This table collects 7 crystals of three elements. Their minimum direct gaps were calculated with Quantum ESPRESSO 7.5 at the revPBE level. The structures used here were relaxed beforehand with LDA. Unlike the other columns, the mean atomic mass is worked out from the formula alone.

| crystal | structure | minimum direct gap (eV) | mean atomic mass (u) |
|---|---|---|---|
| Zn4Se3S | Cm | 1.8 | 66.31 |
| Cs2HfF6 | P-3m1 | 8.0 | 62.03 |
| LuYN2 | P4/mmm | 0.2 | 72.97 |
| Cd4Se3S | Cm | 0.9 | 89.83 |
| Pb4Se3S | Imm2 | 1.1 | 137.22 |
| Cs2ZrF6 | P-3m1 | 7.1 | 52.34 |
| LiAlO2 | R-3m | 7.1 | 16.48 |

- At the upper end of the minimum direct gap range is Cs2HfF6, with 8.0 eV. At the lower end is LuYN2, with 0.2 eV.
- The mean atomic mass mostly runs against the minimum direct gap: when the minimum direct gap is larger, the mean atomic mass is usually lower.
- One exception is Pb4Se3S. Its minimum direct gap is larger than that of LuYN2 (1.1 eV against 0.2 eV), yet its mean atomic mass is higher (137.22 u against 72.97 u).
- Averaged over the 3 crystals that contain sulfur, the minimum direct gap is 1.3 eV. For the remaining crystals it is 5.6 eV.